## Worked example: density and net spin moment per atom of crystals of three elements

The table holds calculated density and net spin moment per atom for 14 crystals of three elements. The method was PBE, and the program was Quantum ESPRESSO 7.5.

| crystal | density (g/cm³) | net moment per atom (μB) |
|---|---|---|
| Ti3NbO8 (C2/m) | 4.567 | 0.038 |
| Fe3CoB4 (Imm2) | 7.012 | 0.551 |
| Mn2Hg2N (Cmmm) | 9.675 | 0.000 |
| LaCrO3 (cubic perovskite) | 6.688 | 0.600 |
| CsTiBr3 (P6_3/mmc) | 4.201 | 0.301 |
| Mn2NiAu (P4/mmm) | 10.487 | 2.132 |
| Sr2Cd5Co5 (P-6m2) | 7.039 | 0.582 |
| Sr3Ru2O7 (I4/mmm) | 5.948 | 0.333 |
| Mn3Co3Pt2 (P4mm) | 11.381 | 2.085 |
| Mn2TeS (C2/m) | 5.540 | 0.000 |
| Co6WMo (P-6m2) | 11.428 | 0.228 |
| LiMnF4 (I4_1/amd) | 3.246 | 0.667 |
| Al2Co2Pt (I4/mmm) | 9.484 | 0.534 |
| GaCuO2 (Cmmm) | 5.294 | 0.008 |

There is no clear connection between the density and the net spin moment per atom in these data. A similar density does not mean a similar net spin moment per atom. Mn3Co3Pt2 and Co6WMo show this. Their density values are 11.381 g/cm³ and 11.428 g/cm³. Their net spin moment per atom values are 2.085 μB and 0.228 μB.